**Table of change in volume per atom and distance to the site's neighbours for point defects in crystals that contain nitrogen**

For 6 point defects in crystals that contain nitrogen I computed the change in volume per atom and distance to the site's neighbours using vdW-DF3-opt1 as implemented in Quantum ESPRESSO 7.5. The values are collected below.

```
crystal     crystal structure                      defect  change in volume (%)  mean distance to neighbours (Å)
CaPdBN                 P4/nmm   O-doped, cell of 32 atoms                 −0.51                            1.379
InN                  wurtzite  Ru-doped, cell of 48 atoms                 −0.45                            1.955
Ge3N4                  P6_3/m                    16.7% Ag                  0.44                            2.066
NbN                 NiAs type  As-doped, cell of 36 atoms                  3.74                            2.399
Al4Ga2P3N3               P3m1  Sn-doped, cell of 48 atoms                  1.37                            2.434
YN                  rock salt  Se-doped, cell of 54 atoms                  2.02                            2.640
```

Of all entries, As-doped NbN comes out with the largest change in volume per atom (3.74 %), while O-doped CaPdBN has the smallest (−0.51 %). I see the change in volume per atom and the distance to the site's neighbours rising together in most cases: a crystal with a larger change in volume per atom usually has a larger distance to the site's neighbours. As-doped NbN does not fit this: its change in volume per atom is larger than that of Sn-doped Al4Ga2P3N3 (3.74 % against 1.37 %), yet its distance to the site's neighbours is smaller (2.399 Å against 2.434 Å).